# Computed density and band gap for crystals of space group Cc

The table lists density and band gap for 8 crystals of space group Cc. All values were calculated with LDA in CP2K.

<table>
<tr><th>crystal</th><th>density (g/cm³)</th><th>band gap (eV)</th></tr>
<tr><td>AlInBSb3</td><td>5.6</td><td>0.0</td></tr>
<tr><td>BiSbTe3</td><td>7.3</td><td>0.0</td></tr>
<tr><td>SiSn</td><td>4.8</td><td>0.2</td></tr>
<tr><td>GaCuTeS</td><td>5.6</td><td>0.5</td></tr>
<tr><td>Si3Sn3N8</td><td>5.0</td><td>1.9</td></tr>
<tr><td>Na4GeO3</td><td>3.1</td><td>1.9</td></tr>
<tr><td>Na4PbO3</td><td>4.5</td><td>2.1</td></tr>
<tr><td>Si5GeN8</td><td>3.7</td><td>4.5</td></tr>
</table>

Most pairs of crystals follow one pattern. The one with the higher density has the smaller band gap. This does not hold for Na4PbO3 and Na4GeO3. Na4PbO3 has the higher density of the two, 4.5 g/cm³ against 3.1 g/cm³. Its band gap of 2.1 eV is larger than the 1.9 eV of Na4GeO3.